**Calculated density, minimum optical phonon frequency, maximum zone-centre phonon frequency without LO shift and minimum direct gap for crystals of space group R3m that contain sulfur**

Below are 16 crystals of space group R3m that contain sulfur. Their density, minimum optical phonon frequency, maximum zone-centre phonon frequency without LO shift and minimum direct gap come from LDA calculations carried out in CP2K.

| crystal | density (g/cm³) | min. optical phonon at Γ (cm⁻¹) | max. phonon at Γ, no LO shift (cm⁻¹) | minimum direct gap (eV) |
|---|---|---|---|---|
| MoS2 | 5.3 | 294.72 | 471 | 1.84 |
| Al4TeSe2S | 3.6 | 22.09 | 462 | 1.33 |
| MgCdSeS | 4.1 | 46.28 | 346 | 1.43 |
| MgHgS2 | 5.1 | 41.72 | 342 | 0.57 |
| CaZnSeS | 3.5 | 43.19 | 319 | 1.58 |
| Ga4TeSe2S | 5.1 | 20.71 | 318 | 0.55 |
| ZnCdSeS | 5.2 | 48.24 | 314 | 0.98 |
| InS | 4.9 | 46.98 | 299 | 0.61 |
| Cd5Se4S | 5.6 | 24.74 | 282 | 0.39 |
| YBiSe2S | 6.3 | 53.13 | 260 | 1.06 |
| ScBiTe2S | 6.7 | 41.98 | 246 | 0.50 |
| Bi2Sb2Te3S3 | 6.8 | 21.33 | 240 | 0.36 |
| GeSnSeS | 5.6 | 70.46 | 213 | 0.20 |
| Sb2Te2S | 6.3 | 54.12 | 208 | 0.28 |
| CdPbSeS | 7.6 | 64.24 | 205 | 1.18 |
| Bi2Te2S | 7.9 | 44.53 | 199 | 0.40 |

A larger minimum direct gap tends to go with a higher maximum zone-centre phonon frequency without LO shift in this table. The tendency does not hold for CdPbSeS and Cd5Se4S. Although CdPbSeS has the larger minimum direct gap, 1.18 eV compared with 0.39 eV, its maximum zone-centre phonon frequency without LO shift of 205 cm⁻¹ is lower than the 282 cm⁻¹ of Cd5Se4S. Another exception is YBiSe2S compared with Ga4TeSe2S. Although YBiSe2S has the larger minimum direct gap, 1.06 eV against 0.55 eV for Ga4TeSe2S, it has a lower maximum zone-centre phonon frequency without LO shift: 260 cm⁻¹ against 318 cm⁻¹. MoS2 has the largest minimum direct gap in the table, 1.84 eV, and GeSnSeS the smallest, 0.20 eV.

A slight underestimate of volume is typical of LDA, so its densities come out slightly too high.